The table lists volume per atom, formation energy and band gap for 12 crystals that contain magnesium. I calculated every value with rVV10, running VASP.

| crystal | volume per atom (Å³) | formation energy (eV/atom) | band gap (eV) |
|---|---|---|---|
| MgH6C2 (P2_1/c) | 8.427 | −0.1581 | 3.37 |
| Mg3BeC8 (Immm) | 12.149 | 0.3854 | 2.49 |
| MgBe3C8 (Immm) | 10.667 | 0.5920 | 2.00 |
| MgPSe3 (R-3) | 24.443 | −0.5767 | 1.89 |
| MgZn3O4 (R-3m) | 10.157 | −1.8313 | 1.29 |
| MgGe2SnO4 (Amm2) | 16.568 | −1.5956 | 1.25 |
| MgPbSe2 (P3m1) | 32.880 | −0.7634 | 0.83 |
| MgAl2Se4 (R-3m) | 24.876 | −0.9575 | 0.82 |
| Mg3Sb2As2P2 (P-42m) | 27.832 | −0.1087 | 0.00 |
| MgCd3Sn2O6 (P4mm) | 16.864 | −1.2444 | 0.00 |
| Mg3Sb2As2P2 (Cmm2) | 27.801 | −0.1118 | 0.00 |
| MgCd3Cu2O6 (P4mm) | 14.114 | −0.9858 | 0.00 |

A mean band gap of 2.62 eV holds for the 3 crystals that contain carbon, compared with 0.68 eV for the others. Broadly speaking, a crystal with a larger band gap has a smaller volume per atom, but the pattern is not strict. Against this, MgPbSe2 has a larger band gap than MgCd3Sn2O6 (0.83 eV against 0.00 eV), while its volume per atom is larger: 32.880 Å³ against 16.864 Å³. These results don't settle which of the crystals can be made. A few of them exist only on paper.